I calculated the distance to the site's neighbours, change in volume per atom and maximum gap near the Fermi level of 14 point defects in crystals that contain potassium with PBEsol in VASP 6.6.1. The results are in the table.

```
crystal    crystal structure                                                             defect  mean distance to neighbours (Å)  change in volume (%)  max. gap near the Fermi level (eV)
KMgP                  P4/nmm                                         Sr-doped, cell of 24 atoms                            3.508                 -0.26                               1.539
RbKSn2O3                R-3m                     25% Sb, +1% biaxial strain in the (0001) plane                            2.022                 -1.38                               0.769
K4SnTe4                P-43m                                                           6.25% As                            2.565                 -0.70                               0.385
CsKSI3Br3                R3m                                         Ba-doped, cell of 36 atoms                            3.648                 -3.31                               0.537
RbK2Cl3                 Immm                                                             10% Ba                            3.059                  3.51                               4.785
KB3H3                  Fm-3m                                         Cs-doped, cell of 56 atoms                            3.279                  3.91                               4.692
KNbO3                    R3m                                         Ca-doped, cell of 35 atoms                            2.760                 -1.48                               1.702
K2NiO2                I4/mmm  Ca-doped, −1% biaxial strain in the (001) plane, cell of 25 atoms                            2.373                 -1.94                               0.541
K2S             antifluorite                                         Se-doped, cell of 24 atoms                            3.249                  1.42                               2.283
K2SnAs2S6                P-3                                                           5.56% Cl                            2.803                  2.35                               0.892
KNaTaNbO6              F-43m                                         Mo-doped, cell of 40 atoms                            1.940                 -0.70                               1.333
K3Ag3As2                R-3m                                          S-doped, cell of 32 atoms                            2.463                 -0.89                               1.068
K3NaCr2O8              P-3m1                                                           12.5% Br                            2.333                 14.34                               2.522
KTaO3       cubic perovskite                                         Nb-doped, cell of 40 atoms                            1.993                 -0.03                               1.957
```

On the whole, the maximum gap near the Fermi level is larger where the change in volume per atom is larger. Compare K2SnAs2S6 with 5.56% Cl with Ca-doped KNbO3: change in volume per atom 2.35 % against -1.48 %, maximum gap near the Fermi level 0.892 eV against 1.702 eV. The change in volume per atom of K2SnAs2S6 with 5.56% Cl is larger, and still its maximum gap near the Fermi level is smaller. RbK2Cl3 with 10% Ba has the largest maximum gap near the Fermi level in the table (4.785 eV). The smallest maximum gap near the Fermi level belongs to K4SnTe4 with 6.25% As (0.385 eV). Averaged over the 3 crystals that contain tin, the maximum gap near the Fermi level is 0.682 eV, against 2.087 eV for the rest.